# Computed values of volume per atom and density for crystals that contain platinum

This table records the volume per atom and density calculated for 6 crystals that contain platinum. VASP was used with HSE06 throughout.

| crystal | volume per atom (Å³) | density (g/cm³) |
|---|---|---|
| Cs2PtCl6 (Fm-3m) | 32.03 | 3.88 |
| Rb2PtCl6 (Fm-3m) | 28.89 | 3.70 |
| K2PtCl6 (Fm-3m) | 27.13 | 3.30 |
| Ti4PdPt3Ge4 (P-43m) | 17.31 | 9.38 |
| Nb3Pt (Pm-3n) | 17.03 | 11.55 |
| NbPt (CsCl type) | 16.71 | 14.31 |

In most cases, a larger volume per atom went with a lower density. Cs2PtCl6 and K2PtCl6 went against this. With a volume per atom of 32.03 Å³, Cs2PtCl6 exceeded K2PtCl6, at 27.13 Å³, yet the density of Cs2PtCl6 was 3.88 g/cm³ and thus higher than the 3.30 g/cm³ of K2PtCl6. Compared with K2PtCl6, Cs2PtCl6 had a larger volume per atom but heavier atoms on average (75 u against 54 u), and this made it the denser of the two. Splitting the table into the 3 crystals that contain chlorine and the rest gave mean densities of 3.63 g/cm³ and 11.75 g/cm³.